# Values of outward shift of the neighbours and defect formation energy in point defects in crystals that contain lead

The outward shift of the neighbours and defect formation energy of 13 point defects in crystals that contain lead are given in the table. All of them were obtained from calculations with PBEsol in GPAW.

| crystal | crystal structure | defect | mean outward shift of neighbours (Å) | defect formation energy (eV) |
|---|---|---|---|---|
| CdPbTe2 | R-3m | Pb-on-Cd antisite, cell of 28 atoms | 0.14 | −0.2 |
| SnPbO3 | R3c | Pb-on-Sn antisite, cell of 30 atoms | 0.08 | 2.7 |
| SnPbTeS | R3m | Pb vacancy, cell of 27 atoms | 0.08 | 1.0 |
| SnPbSe2 | P4/mmm | Pb-on-Se antisite (next to 4 Pb and 2 Sn), cell of 32 atoms | 0.07 | 2.4 |
| Nb4Co4Sn3Pb | P-43m | Nb vacancy (site 1 of 2), cell of 23 atoms | 0.02 | 4.3 |
| PbBi2Te4 | – | Bi-on-Pb antisite, sheet, cell of 28 atoms | −0.04 | 0.9 |
| Sn2Pb2SeS3 | Cm | S-on-Se antisite, cell of 32 atoms | −0.06 | −0.1 |
| SiPbC2 | P3m1 | Pb vacancy (site 2 of 3), cell of 35 atoms | −0.08 | 3.9 |
| Li3Pb | Fm-3m | Li vacancy (next to 8 Li), cell of 31 atoms | −0.13 | 0.7 |
| PbS2 | I4/mcm | S vacancy, cell of 23 atoms | −0.17 | 0.6 |
| Ge3PbTe4 | Cm | Ge-on-Te antisite (site 3 of 3), cell of 24 atoms | −0.23 | 1.6 |
| Si3Ge4Pb | P-4m2 | Ge vacancy (next to 4 Si), cell of 31 atoms | −0.64 | 0.6 |
| Si2PbC3 | P3m1 | Si vacancy (site 1 of 4), cell of 35 atoms | −0.79 | 2.4 |

The defect formation energy is highest for the Nb vacancy in Nb4Co4Sn3Pb (4.3 eV) and lowest for the Pb-on-Cd antisite in CdPbTe2 (−0.2 eV). If you sort the crystals by outward shift of the neighbours, the defect formation energy jumps around without any clear trend. Among the 3 crystals that contain sulfur, the defect formation energy averages 0.5 eV, while the other crystals average 1.9 eV.